# Minimum direct gap, density and mean nearest-neighbour distance across crystals of space group P3m1

This brief covers 10 crystals of space group P3m1. For each, it gives minimum direct gap, density and mean nearest-neighbour distance. The values come from PBE calculations run in SIESTA.

| crystal | minimum direct gap (eV) | density (g/cm³) | mean nearest-neighbour distance (Å) |
|---|---|---|---|
| MgZn2O3 | 1.382 | 4.55 | 1.998 |
| Ga3AlAs4 | 0.377 | 4.61 | 2.500 |
| ScGa2B3N6 | 2.478 | 4.49 | 1.713 |
| Zn3CdSe2S2 | 1.408 | 4.78 | 2.412 |
| CuAuI2 | 0.493 | 6.57 | 2.707 |
| CsKHfF6 | 7.137 | 4.56 | 2.231 |
| AlIn3N4 | 0.186 | 5.92 | 2.084 |
| CaZn3O4 | 0.831 | 4.61 | 2.023 |
| SiC2 | 2.882 | 3.16 | 1.735 |
| Mg2Zn4SeS5 | 1.933 | 3.50 | 2.395 |

At the top of the density range is CuAuI2, with 6.57 g/cm³. At the bottom is SiC2, with 3.16 g/cm³. The trend is negative. A larger minimum direct gap usually comes with a lower density. The trend fails for CsKHfF6 and Mg2Zn4SeS5. By minimum direct gap, CsKHfF6 is ahead: 7.137 eV against 1.933 eV. By density, the result is higher for CsKHfF6: 4.56 g/cm³ against 3.50 g/cm³.